Band gap and mean nearest-neighbour distance of sheets that contain phosphorus

The table lists the band gap and mean nearest-neighbour distance of 10 sheets that contain phosphorus, calculated with PBE in VASP 6.6.1.

```
crystal      band gap (eV)  mean nearest-neighbour distance (Å)
BiPTeSe2              0.17                                2.613
TiSnPTe2              0.00                                2.715
Si4Sn2As3P3           1.60                                2.378
Si4Pb2As3P3           0.84                                2.390
W3MoP4Br4             0.32                                2.510
Mn2BiPS6              0.00                                2.286
NiPS3                 0.00                                2.134
VMn2PS6               0.00                                2.213
Si4Ge2As3P3           1.69                                2.343
TaPbPCl               0.00                                2.561
```

Averaged over the 3 crystals that contain arsenic, the band gap is 1.38 eV. The remaining crystals average 0.07 eV. In this table the band gap and the mean nearest-neighbour distance show no clear relation.